Using GPAW 26.7.0 with HSE06@PBE, we computed the band gaps of 14 crystals that contain phosphorus. The table gives the values. Before these calculations, all structures had already been relaxed with PBE. The column for mean atomic mass came from the formula alone, not from the calculations. The calculations did not establish that every crystal here can be made. Several are so far only on paper.

| crystal | structure | band gap (eV) | mean atomic mass (u) |
|---|---|---|---|
| CdP | Pbca | 1.08 | 71.69 |
| AlGa3Sb2P2 | I2_12_12_1 | 0.83 | 67.70 |
| AlGa3Sb2P2 | Fmm2 | 0.81 | 67.70 |
| CdGeP2 | I-42d | 1.32 | 61.75 |
| AgP2 | P2_1/c | 1.26 | 56.61 |
| AlGa3Sb2P6 | P1 | 0.45 | 55.46 |
| Ga6AsP5 | P3m1 | 1.67 | 54.01 |
| LiPSe2 | Cc | 1.46 | 48.96 |
| BiPO5 | Cc | 3.53 | 45.71 |
| Na2NbPS6 | R3 | 1.37 | 36.22 |
| Li2MgPbP2O8 | P-3 | 6.45 | 31.09 |
| AlP | wurtzite | 2.69 | 28.98 |
| AlBP2 | P-4m2 | 1.44 | 24.93 |
| Mg3P2O8 | P2_1/c | 6.92 | 20.22 |

As a tendency, a higher mean atomic mass went with a smaller band gap in this table. The trend did not hold for BiPO5 and AlBP2: BiPO5 had the higher mean atomic mass (45.71 u, against 24.93 u for AlBP2), but its band gap, 3.53 eV, was larger than that of AlBP2, 1.44 eV. For the 3 crystals that contain oxygen, the mean band gap came to 5.63 eV, compared with 1.31 eV for the others.